Point defects in crystals that contain fluorine: maximum atomic spin moment and gap between filled and empty levels

Below are calculated maximum atomic spin moment and gap between filled and empty levels for 9 point defects in crystals that contain fluorine. Method: HSE06, program: the unnamed code. The crystal structures were relaxed with PBEsol beforehand.

```
crystal     crystal structure                                                               defect  max. spin moment of an atom (μB)  gap between filled and empty levels (eV)
CoF2                 P4_2/mnm  Fe-doped, −1.6% biaxial strain in the (001) plane, cell of 24 atoms                              3.42                                      3.11
Na4CuPdF8                 P-1                            F vacancy (site 3 of 4), cell of 27 atoms                              0.81                                      2.51
Fe2TeSO8F2                 C2                                     O interstitial, cell of 29 atoms                              4.06                                      3.40
CuSnF6                    P-1                                           Pb-doped, cell of 32 atoms                              0.86                                      3.02
MnNiF4                   Cmmm                  F vacancy (next to 1 Mn and 2 Ni), cell of 23 atoms                              4.20                                      1.82
NaLiCr2F8                Immm                                           Co-doped, cell of 36 atoms                              3.17                                      1.58
CdPtF6                    R-3                                          F vacancy, cell of 31 atoms                              0.48                                      3.16
K2TiF6                  P-3m1                                     F interstitial, cell of 28 atoms                              0.47                                      1.96
K2MnF4                 I4/mmm                                     H interstitial, cell of 29 atoms                              4.20                                      2.52
```

There is no clear trend linking gap between filled and empty levels to maximum atomic spin moment among these crystals.